The table below gives the mean nearest-neighbour distance, band gap and formation energy for 12 crystals that contain boron, all of them calculated with PBE+D3 in CP2K. It is well established that PBE+D3 tends to give band gaps below the measured values. Whether all of these crystals can be prepared is not addressed by calculations of this type, and several of them have so far been proposed only on paper.

```
crystal       structure  mean nearest-neighbour distance (Å)  band gap (eV)  formation energy (eV/atom)
In4B4Bi5As3        Pmm2                                 2.42          0.000                        0.46
AlBAs2            P-6m2                                 2.20          0.000                        0.62
In4B4Sb5As3        Pmm2                                 2.40          0.000                        0.33
Al3B2Sb4As         Imm2                                 2.44          0.000                        0.18
InB6Sb7            Fmm2                                 2.20          0.000                        0.89
GaBSbP3            P3m1                                 2.21          0.000                        0.09
AlBSbP             Pmm2                                 2.19          0.000                        0.08
B4SbAs3           P-43m                                 2.12          1.063                        0.14
In2B3N5            Imm2                                 1.70          1.196                       -0.24
Zn4B3SbO10           Cm                                 1.59          2.441                       -1.76
BaSrLi2B6S12         P1                                 1.98          2.826                       -1.02
AlB5N6            P-62m                                 1.49          3.379                       -1.12
```

On the whole, the formation energy falls as the band gap rises: where the band gap is larger, the formation energy is mostly lower. The trend breaks down for B4SbAs3 relative to AlBSbP. Its band gap is larger, at 1.063 eV against 0.000 eV, but its formation energy is higher, at 0.14 eV/atom against 0.08 eV/atom. In this set, the formation energy is highest for InB6Sb7 and lowest for Zn4B3SbO10, at 0.89 eV/atom and -1.76 eV/atom respectively.